Notes on sheets that contain sulfur: electron affinity, ionisation energy and minimum direct gap

Here are 10 sheets that contain sulfur. For each one we give the electron affinity, ionisation energy and minimum direct gap, calculated with LDA in Quantum ESPRESSO. The structures used here come from an earlier relaxation with PBE+D3(BJ).

<table>
<tr><th>crystal</th><th>form</th><th>electron affinity (eV)</th><th>ionisation energy (eV)</th><th>minimum direct gap (eV)</th></tr>
<tr><td>WMoS4</td><td>3 layers</td><td>4.5</td><td>5.5</td><td>1.53</td></tr>
<tr><td>Sb2S2IBr</td><td>2 layers</td><td>4.3</td><td>5.9</td><td>1.54</td></tr>
<tr><td>GaS</td><td>4 layers</td><td>4.4</td><td>6.0</td><td>1.60</td></tr>
<tr><td>Sb2S2O</td><td>single layer</td><td>4.5</td><td>4.7</td><td>0.29</td></tr>
<tr><td>SnS2</td><td>turned 180°, S over Sn</td><td>5.6</td><td>6.9</td><td>1.49</td></tr>
<tr><td>HfPtS4</td><td>2 layers</td><td>5.4</td><td>6.3</td><td>1.10</td></tr>
<tr><td>WS2</td><td>turned 180°, S over W</td><td>4.2</td><td>5.5</td><td>1.86</td></tr>
<tr><td>ZnPS3</td><td>3 layers</td><td>4.3</td><td>6.2</td><td>2.24</td></tr>
<tr><td>Sb2S3</td><td>2 layers</td><td>4.5</td><td>5.6</td><td>1.21</td></tr>
<tr><td>InS</td><td>4 layers</td><td>5.2</td><td>6.1</td><td>0.87</td></tr>
</table>

Crystals with a larger electron affinity tend to have a smaller minimum direct gap. The tendency does not always hold. For SnS2 the electron affinity is 5.6 eV, for Sb2S2O it is 4.5 eV. The minimum direct gap of SnS2 is 1.49 eV, which is larger than the 0.29 eV of Sb2S2O. ZnPS3 has the largest minimum direct gap in the table, at 2.24 eV. Sb2S2O has the smallest minimum direct gap, at 0.29 eV. Among the crystals that contain antimony, 3 in all, the mean minimum direct gap is 1.01 eV. Among the others it is 1.53 eV.